We calculated the shear modulus, Poisson's ratio and longitudinal speed of sound of 8 crystals of space group I4_1/amd that contain oxygen with PBE in the unnamed plane-wave code, and the table summarizes the results.

```
crystal,shear modulus (GPa),Poisson's ratio,longitudinal speed of sound (km/s)
HfSiO4,103.6,0.29,7.2
TiO2,55.8,0.36,8.2
SnO2,49.0,0.34,5.9
HfO2,47.6,0.38,5.5
ZrO2,39.8,0.39,6.9
CaWO4,24.7,0.34,4.5
SrWO4,22.1,0.33,4.1
WPbO4,16.8,0.37,3.4
```

The shear modulus and the longitudinal speed of sound tend to go together in this table: a higher shear modulus usually comes with a higher longitudinal speed of sound. The trend does not hold for HfSiO4 and TiO2. The shear modulus is 103.6 GPa for HfSiO4 and 55.8 GPa for TiO2, while the longitudinal speed of sound is 7.2 km/s and 8.2 km/s respectively, so the longitudinal speed of sound of HfSiO4 is lower. The 3 crystals that contain tungsten have a mean shear modulus of 21.2 GPa, compared with 59.2 GPa for the others. The shear modulus ranges from 16.8 GPa for WPbO4 to 103.6 GPa for HfSiO4. Take the series TiO2 55.8 GPa, ZrO2 39.8 GPa, HfO2 47.6 GPa. Only one element is exchanged, going down its group, yet the shear modulus goes up at some steps and down at others.